I ran MEAM calculations in LAMMPS for 6 crystals that contain cobalt, and the table collects the resulting maximum zone-centre phonon frequency without LO shift, Poisson's ratio, density and longitudinal speed of sound.

| crystal | max. phonon at Γ, no LO shift (cm⁻¹) | Poisson's ratio | density (g/cm³) | longitudinal speed of sound (km/s) |
|---|---|---|---|---|
| CoCu (P4/nmm) | 249.55 | 0.325 | 8.8 | 5.14 |
| Co2Cu (CdI2 type) | 246.26 | 0.338 | 8.8 | 5.70 |
| MnCoNi6 (P4/mmm) | 317.49 | 0.308 | 8.7 | 5.83 |
| Fe7Co (Cmmm) | 297.80 | 0.306 | 8.0 | 6.01 |
| Cr5Co (Cmmm) | 258.10 | 0.318 | 7.6 | 6.21 |
| TiCo (CsCl type) | 306.70 | 0.241 | 7.1 | 6.75 |

Crystals with a higher longitudinal speed of sound mostly turn out to have a lower density.